The table below lists the density, band gap and volume per atom of 10 crystals of space group R-3m that contain oxygen, which we calculate with PBEsol in CP2K.

```
crystal,density (g/cm³),band gap (eV),volume per atom (Å³)
ScInGeO,5.5,0.000,18.6
PtSnO2,9.5,0.000,15.1
AlInAu2O4,9.6,0.000,12.9
NbBiO2,7.8,0.000,17.8
ScNbO2,6.6,0.000,10.7
NaCoO2,5.0,0.791,9.4
AlAgO2,6.2,1.405,11.1
BaSrO2,5.5,2.462,19.4
KYO2,4.2,3.927,15.9
CaMgO2,3.5,4.279,11.5
```

On the whole, the density falls as the band gap rises, with some exceptions. The tendency does not hold for AlAgO2 and ScInGeO. With 1.405 eV against 0.000 eV, AlAgO2 has the larger band gap, yet its density is higher: 6.2 g/cm³ against 5.5 g/cm³.